Longitudinal speed of sound and elastic constant C11 across crystals with the cubic Laves structure

We calculated longitudinal speed of sound and elastic constant C11 for 8 crystals with the cubic Laves structure with PET-OMAD-S, using UPET. The table gives the results.

| crystal | longitudinal speed of sound (km/s) | C11 (GPa) |
|---|---|---|
| NaBi2 | 2.5 | 39.5 |
| KBi2 | 2.5 | 43.2 |
| RbBi2 | 2.5 | 45.9 |
| CsBi2 | 2.4 | 50.2 |
| NaZn2 | 3.8 | 66.2 |
| CaPd2 | 4.5 | 142.3 |
| ScAl2 | 7.2 | 167.9 |
| SrRh2 | 4.6 | 176.3 |

The elastic constant C11 and the longitudinal speed of sound largely follow each other: a higher elastic constant C11 usually comes with a higher longitudinal speed of sound. CsBi2 departs from this. Its elastic constant C11 is higher than that of NaBi2 (50.2 GPa against 39.5 GPa), yet its longitudinal speed of sound is lower (2.4 km/s against 2.5 km/s).